### Elemental crystals and their calculated volume per atom and density

For this part of the work we calculated the volume per atom and density of 7 elemental crystals, using PBEsol+D3(BJ)+ATM as implemented in GPAW 26.7.0, and the results are collected in the table below.

```
crystal  structure  volume per atom (Å³)  density (g/cm³)
Hf             hcp                 21.11             14.0
I             Cmce                 36.26              5.8
Zr             hcp                 21.60              7.0
Pt             fcc                 14.74             22.0
Ag             bcc                 16.24             11.0
C          diamond                  5.57              3.6
Sn             bcc                 24.78              8.0
```

The largest volume per atom in the table belongs to I (36.26 Å³), and the smallest to C (5.57 Å³). The volume per atom and the density do not appear to be connected in any clear way for these crystals. To obtain the density, the mean atomic mass in u is divided by the volume per atom in Å³, and the quotient is multiplied by 1.6605 to express it in g/cm³.